Listed below are the calculated mean nearest-neighbour distance, maximum atomic spin moment and band gap of 6 crystals that contain oxygen. All values come from LDA+U calculations carried out in GPAW.

\begin{tabular}{lrrr}
\hline
crystal & mean nearest-neighbour distance (Å) & max. spin moment of an atom (μB) & band gap (eV) \\
\hline
NiH2O2 (P-3m1) & 1.19 & 1.769 & 3.4 \\
ScFeO3 (P4mm) & 1.92 & 4.012 & 2.4 \\
FeH2O2 (P-3m1) & 1.21 & 3.607 & 1.7 \\
BiFeO3 (P4mm) & 1.97 & 4.025 & 1.5 \\
CoO2 (CdI2 type) & 1.86 & 1.076 & 0.6 \\
CoO (rock salt) & 2.08 & 2.656 & 0.0 \\
\hline
\end{tabular}

Among these crystals, the mean nearest-neighbour distance of CoO is the largest, at 2.08 Å. That of NiH2O2 is the smallest, at 1.19 Å. Crystals with a larger mean nearest-neighbour distance tend to have a smaller band gap. The tendency does not hold for every pair. For ScFeO3, the mean nearest-neighbour distance is larger than for FeH2O2 (1.92 Å and 1.21 Å), but the band gap is larger (2.4 eV and 1.7 eV). For NiH2O2 and FeH2O2, the mean nearest-neighbour distance is nearly equal (1.19 Å and 1.21 Å), while the band gap differs markedly (3.4 eV and 1.7 eV).